The table summarizes RPBE results from GPAW for the volume per atom and band gap of 11 crystals that contain lead. Note on the columns: the mean atomic mass is derived from the formula, not from the calculations.

```
crystal,mean atomic mass (u),volume per atom (Å³),band gap (eV)
PbF2 (fluorite),81.7,18.661,4.47
HfTiPb2O6 (I4/m),73.7,13.690,2.24
TiSnPb2O6 (I4/m),67.7,13.504,2.20
PbTe (rock salt),167.4,36.560,0.92
PbS (rock salt),119.6,27.986,0.65
HgPbS2 (P-4m2),118.0,32.810,0.64
Pb2SbCl (P3m1),142.9,40.062,0.59
SiPb3 (P3m1),162.4,38.201,0.00
LaPb3 (Cu3Au type),190.1,31.806,0.00
Ge2SnPb (P-4m2),117.8,32.559,0.00
GeSn3Pb2 (Imm2),140.5,37.880,0.00
```

The band gap and the volume per atom tend to run counter to each other, with a larger band gap generally accompanied by a smaller volume per atom. Not every crystal follows this pattern. Compare PbTe and LaPb3, whose band gap values are 0.92 eV and 0.00 eV, respectively. Although the band gap of PbTe is larger, its volume per atom (36.560 Å³) is larger than that of LaPb3 (31.806 Å³).